Reading a table of band gap, mean nearest-neighbour distance and density for crystals that contain zinc

Here we look at 10 crystals that contain zinc. For each one, the band gap, mean nearest-neighbour distance and density were computed with TPSS, using VASP 6.6.1, and the results are collected in the table.

```
crystal      structure  band gap (eV)  mean nearest-neighbour distance (Å)  density (g/cm³)
ZnSO4              I-4            4.9                               1.5676            2.777
MgZnS2           P-4m2            2.8                               2.3836            2.994
MgZn2S3           P3m1            2.4                               2.3639            3.330
Zn2SeS            P3m1            1.7                               2.3804            4.658
CaZn3O4          I-42m            1.5                               2.0241            4.683
LiZnN     half-Heusler            0.5                               2.1200            4.886
ZnSe         rock salt            0.0                               2.6635            6.343
CaZn2Sb2         P-3m1            0.0                               2.7958            5.446
ZnPt             P2_13            0.0                               2.5612           14.910
MgZnSn    half-Heusler            0.0                               2.7679            5.300
```

The largest mean nearest-neighbour distance belongs to CaZn2Sb2 (2.7958 Å), the smallest to ZnSO4 (1.5676 Å). There is a tendency here, though not a strict law. A larger mean nearest-neighbour distance generally goes with a smaller band gap. The trend breaks for MgZnS2 and CaZn3O4: MgZnS2 has a larger mean nearest-neighbour distance (2.3836 Å, against 2.0241 Å for CaZn3O4), but the band gap of MgZnS2 is larger, at 2.8 eV against 1.5 eV.